## Calculated formation energy, birefringence and density of crystals that contain copper

The table below lists the formation energy, birefringence and density of 6 crystals that contain copper, all calculated with r2SCAN+D4 in the unnamed code.

| crystal | structure | formation energy (eV/atom) | birefringence, extraordinary less ordinary index | density (g/cm³) |
|---|---|---|---|---|
| BaSrCu2S2F2 | P4mm | -2.3259 | -0.34 | 5.334 |
| CuAg3Br4 | P-43m | -0.4990 | 0.00 | 5.275 |
| Cu3AgBr4 | P-43m | -0.4494 | 0.00 | 5.342 |
| Cu8SeO3 | F-43m | -0.2244 | 0.00 | 5.867 |
| Be2GaCuS4 | I-42m | -1.0147 | 0.02 | 3.572 |
| Be2InCuS4 | I-42m | -0.9513 | 0.06 | 3.868 |

There is a general tendency for the density to be higher in crystals whose formation energy is higher. The tendency does not hold for every pair. Be2InCuS4 has the higher formation energy (-0.9513 eV/atom against -2.3259 eV/atom for BaSrCu2S2F2), yet its density of 3.868 g/cm³ is lower than that of BaSrCu2S2F2, at 5.334 g/cm³.